The table below lists the maximum atomic spin moment and gap between filled and empty levels of 8 silicon-doped crystals, and every value in it was calculated with PBE in GPAW 26.7.0.

| crystal | crystal structure | defect | max. spin moment of an atom (μB) | gap between filled and empty levels (eV) |
|---|---|---|---|---|
| AlBO3 | R-3c | Si-doped, cell of 40 atoms | 0.323 | 0.92 |
| AlCl3 | – | Si-doped, sheet, cell of 32 atoms | 0.299 | 0.39 |
| ZrCdB2O6 | R-3 | Si-doped, cell of 40 atoms | 0.241 | 0.55 |
| Ag3SbS3 | R3c | Si-doped, cell of 28 atoms | 0.214 | 0.30 |
| Mg2PBr | R3m | Si-doped, cell of 28 atoms | 0.153 | 0.00 |
| Hf2SN2 | P6_3/mmc | Si-doped, cell of 30 atoms | 0.146 | 0.00 |
| BAs | – | Si-doped, sheet, cell of 32 atoms | 0.144 | 0.29 |
| BP | – | Si-doped, sheet, cell of 32 atoms | 0.140 | 0.23 |

There is a clear trend between the gap between filled and empty levels and the maximum atomic spin moment. On the whole, the crystals with a larger gap between filled and empty levels also show a larger maximum atomic spin moment. Not every pair follows the trend, however. Si-doped BAs has a larger gap between filled and empty levels than Si-doped Mg2PBr, with 0.29 eV compared with 0.00 eV, but its maximum atomic spin moment of 0.144 μB is smaller than the 0.153 μB of Si-doped Mg2PBr. Reading down the column, we find that the maximum atomic spin moment is largest for Si-doped AlBO3, at 0.323 μB, and smallest for Si-doped BP, at 0.140 μB.